This table holds calculated change in volume per atom and distance to the site's neighbours for 11 point defects in crystals that contain lutetium. The method is PBE, the program VASP.

```
crystal    crystal structure                                                                defect  change in volume (%)  mean distance to neighbours (Å)
LuF3                   P-3m1  Ca-doped, +1.2% biaxial strain in the (0001) plane, cell of 36 atoms                 0.731                             2.37
LuYBiAs                  R3m                                                               14.3% S                -2.410                             2.96
LuInCu2              Heusler                                                              6.25% Ag                 1.187                             2.91
LuAl3O6                   R3                                            In-doped, cell of 40 atoms                -0.213                             2.21
LaLuO3                  P3m1                                            Ca-doped, cell of 30 atoms                 1.360                             2.33
LuBO3                   R-3c                                            Ge-doped, cell of 30 atoms                 2.835                             1.81
LuAu               CsCl type                                                                25% Zr                -2.464                             3.04
LuNi2            cubic Laves                                                                25% Sc                -1.784                             2.94
RbLuSe2                 R-3m                                             K-doped, cell of 28 atoms                -0.671                             3.40
Lu3Sc2N5                R-3m                                                               6.67% O                -0.390                             2.39
LuBi2ClO4             P4/mmm                                             S-doped, cell of 32 atoms                -1.153                             3.59
```

A larger distance to the site's neighbours tends to go with a smaller change in volume per atom. Exceptions exist. For LuInCu2 with 6.25% Ag, the distance to the site's neighbours is 2.91 Å and the change in volume per atom 1.187 %, for In-doped LuAl3O6 they are 2.21 Å and -0.213 %, so the distance to the site's neighbours of LuInCu2 with 6.25% Ag is larger while its change in volume per atom is larger.

K-doped RbLuSe2 is a further exception: its distance to the site's neighbours is larger than that of LuYBiAs with 14.3% S (3.40 Å against 2.96 Å), yet its change in volume per atom is larger (-0.671 % against -2.410 %). The distance to the site's neighbours hardly differs between LuInCu2 with 6.25% Ag (2.91 Å) and LuNi2 with 25% Sc (2.94 Å), while the change in volume per atom does (1.187 % against -1.784 %). The distance to the site's neighbours is largest for S-doped LuBi2ClO4 and smallest for Ge-doped LuBO3, at 3.59 Å and 1.81 Å.